Here we list density, lattice parameter a and formation energy for 7 crystals of space group Pmc2_1 that contain germanium. The calculations used r2SCAN and were run in VASP. The mean atomic mass is not a calculated result. It follows from the formula.

<table>
<tr><th>crystal</th><th>density (g/cm³)</th><th>mean atomic mass (u)</th><th>a (Å)</th><th>formation energy (eV/atom)</th></tr>
<tr><td>YTaSiGe</td><td>8.4</td><td>92.64</td><td>3.8429</td><td>-0.4952</td></tr>
<tr><td>Ti2SiGe</td><td>5.3</td><td>49.11</td><td>3.6807</td><td>-0.7054</td></tr>
<tr><td>Pt2SiGe</td><td>12.9</td><td>122.72</td><td>3.6611</td><td>-0.5704</td></tr>
<tr><td>Pd2SiGe</td><td>8.4</td><td>78.39</td><td>3.5322</td><td>-0.4576</td></tr>
<tr><td>NiIrGe2</td><td>11.3</td><td>99.04</td><td>3.5225</td><td>-0.3270</td></tr>
<tr><td>VWGe4</td><td>9.4</td><td>87.55</td><td>3.4168</td><td>-0.0159</td></tr>
<tr><td>Ni2SiGe</td><td>7.2</td><td>54.53</td><td>3.3740</td><td>-0.3587</td></tr>
</table>

YTaSiGe has the largest lattice parameter a in the table, 3.8429 Å. Ni2SiGe has the smallest lattice parameter a, 3.3740 Å. Sorting by lattice parameter a roughly reverses the order by formation energy. Crystals with a larger lattice parameter a mostly have a lower formation energy. YTaSiGe is an exception. Its lattice parameter a is larger than that of Ti2SiGe (3.8429 Å against 3.6807 Å). Yet its formation energy is higher: -0.4952 eV/atom against -0.7054 eV/atom. In the series Ni2SiGe 3.3740 Å, Pd2SiGe 3.5322 Å, Pt2SiGe 3.6611 Å, one element moves down its group. The lattice parameter a rises at each step.